# Calculated mean nearest-neighbour distance and surface energy of films with (100) faces

Using MACE with MACE-MPA-0, we computed the mean nearest-neighbour distance and surface energy of 12 films with (100) faces, and the table reports the results.

| crystal | crystal structure | film | mean nearest-neighbour distance (Å) | surface energy (J/m²) |
|---|---|---|---|---|
| HfTiO4(100) | P-42_1m | 7.0 Å | 1.9190 | 0.858 |
| SrCaTi2O6(100) | I-42m | 8.1 Å | 2.0060 | 0.925 |
| La2CuO4(100) | I4/mmm | 5.9 Å | 2.1563 | 0.955 |
| Mg3Br4F2(100) | I4/mmm | 15.7 Å | 2.2780 | 0.049 |
| AlGa4As4P(100) | I-4m2 | 8.0 Å | 2.4313 | 0.596 |
| Ni2Pd(100) | Immm | 3.9 Å | 2.4449 | 1.929 |
| FeNi(100) | C2/m | 8.1 Å | 2.4690 | 2.156 |
| MgHg4S5(100) | I-4m2 | 4.1 Å | 2.4742 | 0.163 |
| Al2CuPt(100) | P2_1 | 9.5 Å | 2.4916 | 1.529 |
| ZrTiSi2(100) | Pmn2_1 | 7.5 Å | 2.5025 | 1.874 |
| ScAu2(100) | I4/mmm | 8.8 Å | 2.8376 | 1.388 |
| BaMgGe(100) | P4/nmm | 4.6 Å | 2.8883 | 0.512 |

The highest surface energy in the table belongs to FeNi(100) (2.156 J/m²), and the lowest to Mg3Br4F2(100) (0.049 J/m²). Within this table, the mean nearest-neighbour distance and the surface energy show no clear relation.

Taking only the 3 crystals that contain magnesium, the mean surface energy comes to 0.241 J/m². Over all other entries it is 1.357 J/m². For Ni2Pd(100) and MgHg4S5(100), the mean nearest-neighbour distance is nearly the same, 2.4449 Å and 2.4742 Å, whereas the surface energy differs clearly, 1.929 J/m² compared with 0.163 J/m².